The table below covers 6 films with (001) faces. Its columns give the ionisation energy, band gap and electron affinity. None of these values was measured. They come from r2SCAN calculations in the unnamed code.

| crystal | crystal structure | film | ionisation energy (eV) | band gap (eV) | electron affinity (eV) |
|---|---|---|---|---|---|
| Li4HN(001) | I4_1/a | 7.4 Å | 2.435 | 1.23 | 1.21 |
| Si(001) | Ia-3 | 6.7 Å, H-capped | 4.535 | 1.03 | 3.50 |
| PbSe(001) | rock salt | 12.5 Å | 4.631 | 1.38 | 3.25 |
| PbS(001) | rock salt | 11.8 Å | 4.644 | 1.76 | 2.88 |
| TiO2(001) | Pnma | 13.6 Å | 6.909 | 3.08 | 3.83 |
| HfO2(001) | P2_1/c | 5.2 Å | 7.412 | 4.80 | 2.62 |

Compare the band gap with the ionisation energy. On the whole, a larger band gap comes with a higher ionisation energy. The tendency does not always hold. For Li4HN(001) the band gap is 1.23 eV, for Si(001) it is 1.03 eV. The ionisation energy of Li4HN(001) is 2.435 eV, which is lower than the 4.535 eV of Si(001). HfO2(001) has the largest band gap in the table, at 4.80 eV. Si(001) has the smallest band gap, at 1.03 eV.